Calculated density and formation energy of 13 crystals that contain sulfur (r2SCAN+D3(BJ), the unnamed code). The formula alone gives the mean atomic mass. It is not a calculated result.

```
crystal,structure,density (g/cm³),mean atomic mass (u),formation energy (eV/atom)
WMoSe3S,Pmn2_1,7.6,91.5,-0.7730
Pt3SnS8,P-3m1,6.7,80.0,-0.5508
Hf3SeS5,R3,6.2,86.1,-1.8349
WSnS4,P-6m2,5.9,71.8,-0.5283
Mo2TeS3,Pmn2_1,5.8,69.3,-0.8546
ZrHf2Se2S4,Cm,5.8,81.6,-1.7755
HfTaNb2S8,C2/m,5.6,66.8,-1.4019
TiWS4,Imma,5.5,60.0,-1.1004
ZrSeS,C2/m,4.6,67.4,-1.7306
InS,P6_3/mmc,4.6,73.4,-0.7623
Ga2Se3S2,Cm,4.4,62.9,-0.4510
GeSn3Se2S6,P1,3.9,64.9,-0.4563
KYS2,R-3m,3.1,48.0,-2.2944
```

Where the mean atomic mass is higher, the density is mostly higher as well. Compared with HfTaNb2S8, InS has the higher mean atomic mass (73.4 u against 66.8 u), yet its density of 4.6 g/cm³ is lower than the 5.6 g/cm³ of HfTaNb2S8. Although its atoms are heavier, InS is the less dense of the two. Its volume per atom, 26.5 Å³ against 20.0 Å³ for HfTaNb2S8, accounts for this. Of all entries, WMoSe3S has the highest density and KYS2 the lowest density, at 7.6 g/cm³ and 3.1 g/cm³.